## Effective electron mass, mean nearest-neighbour distance and band gap of crystals of three elements, a worked exercise

The effective electron mass, mean nearest-neighbour distance and band gap of 8 crystals of three elements appear in the table that follows. They come from calculations with r2SCAN, carried out in the unnamed plane-wave code. We should add that the mean atomic mass comes from the formula of each crystal rather than from the calculations.

```
crystal   structure  mean atomic mass (u)  electron mass (mₑ)  mean nearest-neighbour distance (Å)  band gap (eV)
Sc4InN5        C2/m                 36.47               0.419                                 2.23          1.108
Zn6TeS5          C2                 56.68               0.185                                 2.36          2.180
ZrTiO4         Pmmn                 33.85               1.023                                 1.98          2.694
KSbS2          C2/c                 56.24               0.490                                 2.64          1.824
Ga3In2N5      I-4m2                 50.88               0.098                                 2.00          0.862
ZnPbTe2         R3m                131.94               0.411                                 2.77          0.805
BaSr3O8        Immm                 44.02               0.605                                 1.86          3.273
Zr2SO3       Pmn2_1                 43.75               0.519                                 2.24          1.472
```

- The effective electron mass is largest for ZrTiO4 (1.023 mₑ) and smallest for Ga3In2N5 (0.098 mₑ).
- As a general tendency, where the band gap is larger, the effective electron mass is larger too.
- This does not hold for every pair. Although the band gap of Zn6TeS5 (2.180 eV) is larger than that of Sc4InN5 (1.108 eV), the effective electron mass of Zn6TeS5 is smaller: 0.185 mₑ against 0.419 mₑ.
- Taking the 3 crystals that contain oxygen on their own, we find a mean effective electron mass of 0.716 mₑ. For the remainder the mean is 0.321 mₑ.